Calculated mean nearest-neighbour distance, Young's modulus and longitudinal speed of sound for crystals of space group Cm

Listed below are 15 crystals of space group Cm with their mean nearest-neighbour distance, Young's modulus and longitudinal speed of sound, as calculated with PET-MAD-S 1.6 in UPET 0.3.1. The mean atomic mass listed for each crystal followed from its formula and was not computed.

| crystal | mean atomic mass (u) | mean nearest-neighbour distance (Å) | Young's modulus (GPa) | longitudinal speed of sound (km/s) |
|---|---|---|---|---|
| YSc3Al2N6 | 30.1 | 2.04 | 276.4 | 8.399 |
| Si5PbC6 | 35.0 | 1.91 | 349.9 | 8.784 |
| AlGaInP3 | 50.7 | 2.39 | 104.0 | 5.833 |
| Zn2AlAgSeS3 | 55.1 | 2.33 | 65.3 | 4.785 |
| Mg3ZnCd2Se3S3 | 58.0 | 2.46 | 53.7 | 4.571 |
| TaVCN | 64.5 | 2.13 | 460.8 | 7.027 |
| Ga2BiN3 | 65.1 | 1.99 | 148.5 | 5.029 |
| GaInB2Sb4 | 86.7 | 2.42 | 92.3 | 4.344 |
| W2Si3Ge | 87.4 | 2.60 | 381.1 | 6.231 |
| W4Si5Ge3 | 91.1 | 2.61 | 372.6 | 6.071 |
| Zn5Te4Se | 91.6 | 2.57 | 65.0 | 3.853 |
| AlIn4Sb2As3 | 95.5 | 2.61 | 65.6 | 4.007 |
| Ta3W3C5 | 104.9 | 2.17 | 386.9 | 5.762 |
| Mg2ZnCd2Hg3Te8 | 122.6 | 2.76 | 36.5 | 3.094 |
| Hg10TeSe8S | 139.9 | 2.67 | 35.0 | 2.836 |

No crystal in the table exceeded TaVCN in Young's modulus, which came to 460.8 GPa, and none fell below Hg10TeSe8S, at 35.0 GPa. The table showed a tendency for crystals of higher longitudinal speed of sound to have a higher Young's modulus. Not every crystal followed this tendency. YSc3Al2N6, with a longitudinal speed of sound of 8.399 km/s, had a higher longitudinal speed of sound than Ta3W3C5 (5.762 km/s), yet its Young's modulus of 276.4 GPa was lower than the 386.9 GPa of Ta3W3C5. The 3 crystals that contain carbon had a mean Young's modulus of 399.2 GPa, the others a mean of 141.3 GPa.